### Table of density and volume per atom for crystals of space group I4/mmm that contain sulfur

The density and volume per atom given here for 13 crystals of space group I4/mmm that contain sulfur came from PBEsol calculations run in the unnamed code.

| crystal | density (g/cm³) | volume per atom (Å³) |
|---|---|---|
| Pb3SeS2 | 7.949 | 26.6 |
| Zr2Pb3S7 | 5.814 | 24.5 |
| Zn2Sn3S5 | 5.082 | 21.1 |
| Zn2Cu3S5 | 5.472 | 14.6 |
| Sn3SeS2 | 5.628 | 24.6 |
| Zn2Cd3S5 | 5.717 | 18.2 |
| Hf2Pb3S7 | 6.901 | 24.1 |
| ThGeS | 8.605 | 21.7 |
| Ba2Ti2S5O | 4.542 | 20.0 |
| Ti2Pb3S7 | 5.961 | 21.9 |
| Sn2Pb3S7 | 6.208 | 24.1 |
| RbS2 | 2.847 | 29.1 |
| Sr3Rh2S7 | 4.649 | 20.6 |

The table showed no evident trend linking the density to the volume per atom. The density of each crystal equals its mean atomic mass divided by its volume per atom. Masses were taken in u and volumes in Å³, and the factor 1.6605 converted the result to g/cm³. The series Ti2Pb3S7 21.9 Å³, Zr2Pb3S7 24.5 Å³, Hf2Pb3S7 24.1 Å³ differed in only one element, taken from successive rows of one group, yet its volume per atom followed no single direction.